The density of states near the Fermi level, work function and mean nearest-neighbour distance of films with (11-20) faces

For this report I calculated the density of states near the Fermi level, work function and mean nearest-neighbour distance of 7 films with (11-20) faces with revPBE, using SIESTA 5.4.2, and the results are collected in the table.

| crystal | crystal structure | film | DOS within 0.2 eV of the Fermi level (states/eV per atom) | work function (eV) | mean nearest-neighbour distance (Å) |
|---|---|---|---|---|---|
| SrLa(11-20) | – | 12 Å, Sr at the surface | 1.90 | 1.22 | 3.79 |
| BaSr2La3(11-20) | – | 12 Å, Ba at the surface | 1.94 | 0.88 | 3.79 |
| Sr2CaLa3(11-20) | – | 12 Å, Ca at the surface | 1.85 | 1.57 | 3.74 |
| NaSr2La3(11-20) | – | 12 Å, Na at the surface | 1.59 | 1.84 | 3.59 |
| InAg3(11-20) | P-6m2 | 9.2 Å | 0.35 | 3.65 | 2.92 |
| Cd5Ag3Au2(11-20) | – | 8 Å, Au at the surface | 0.41 | 3.66 | 2.88 |
| ZnCd(11-20) | WC type | 5.8 Å | 0.44 | 3.40 | 2.74 |

As far as I can see, the work function tends to be smaller where the mean nearest-neighbour distance is larger, with some exceptions. For InAg3(11-20) and ZnCd(11-20), the relation is reversed. The mean nearest-neighbour distance of InAg3(11-20) is larger (2.92 Å against 2.74 Å), but its work function is larger (3.65 eV against 3.40 eV).